**Films with (10-10) faces: density of states near the Fermi level, surface energy and work function**

Here we compare 11 films with (10-10) faces by their density of states near the Fermi level, surface energy and work function. All values come from calculations with PBE in GPAW 26.7.0.

| crystal | crystal structure | film | DOS within 0.2 eV of the Fermi level (states/eV per atom) | surface energy (J/m²) | work function (eV) |
|---|---|---|---|---|---|
| AlCu(10-10) | R-3m | 6.4 Å | 0.32 | 0.973 | 4.29 |
| LiAuSn(10-10) | P6_3/mmc | 8.2 Å | 0.31 | 0.869 | 4.53 |
| VMoN2(10-10) | P-3m1 | 4.9 Å | 0.57 | 1.973 | 4.56 |
| Zr2HfN3(10-10) | P-3m1 | 11.2 Å | 0.37 | 2.412 | 3.80 |
| TiS(10-10) | NiAs type | 8.5 Å | 1.21 | 1.073 | 3.89 |
| K(10-10) | P6_3/mmc | 12.2 Å | 0.80 | 0.108 | 2.35 |
| Ru(10-10) | hcp | 11.8 Å | 1.20 | 2.942 | 4.78 |
| Ni2Ge3(10-10) | P-3m1 | 10.5 Å | 0.52 | 0.962 | 4.52 |
| NiPt(10-10) | R-3m | 4.7 Å | 1.77 | 1.874 | 5.20 |
| ZrHf2CN2(10-10) | P-3m1 | 5.6 Å | 0.50 | 2.721 | 3.82 |
| Ti4Al2CN(10-10) | P-3m1 | 5.3 Å | 0.83 | 2.331 | 4.22 |

The surface energy ranges from 0.108 J/m² for K(10-10) to 2.942 J/m² for Ru(10-10). Across the table, the density of states near the Fermi level and the surface energy vary without any evident connection. Crystals that contain nitrogen, 4 in this table, reach a mean surface energy of 2.359 J/m², while the others average 1.257 J/m². With 1.21 states/eV per atom and 1.20 states/eV per atom, TiS(10-10) and Ru(10-10) almost match in density of states near the Fermi level, yet they reach a surface energy of 1.073 J/m² and 2.942 J/m².